**The volume per atom and minimum optical phonon frequency of crystals that contain tellurium**

I ran MACE-MPA-0 calculations in MACE for 8 crystals that contain tellurium, and the table below gives the volume per atom and minimum optical phonon frequency that came out of them.

| crystal | structure | volume per atom (Å³) | min. optical phonon at Γ (cm⁻¹) |
|---|---|---|---|
| Pb2TeSe | P4mm | 33.347 | −40.36 |
| Ga2In2Te3Se | Pmm2 | 27.434 | −90.05 |
| La4InTe3 | I4/mmm | 34.483 | 50.50 |
| LiInTe2 | R3m | 33.405 | 37.03 |
| SnPbTe2 | R-3m | 34.137 | 25.60 |
| Y2MgTe4 | P-6m2 | 40.995 | 34.98 |
| Cd5TeSe4 | I-4m2 | 31.498 | 30.98 |
| MoTe3O12 | Pmmm | 14.066 | −213.14 |

The minimum optical phonon frequency follows the volume per atom fairly well, in the sense that crystals whose volume per atom is larger mostly have a higher minimum optical phonon frequency too. Pb2TeSe and Cd5TeSe4 go against the trend. With a volume per atom of 33.347 Å³, Pb2TeSe lies above Cd5TeSe4 at 31.498 Å³, while its minimum optical phonon frequency is lower, at −40.36 cm⁻¹ against 30.98 cm⁻¹. No crystal in the table has a volume per atom above that of Y2MgTe4, which is 40.995 Å³, or below that of MoTe3O12, which is 14.066 Å³. When you go through the phonon frequencies in the table, keep in mind that a negative number marks an imaginary mode, which means this form of the structure is not stable.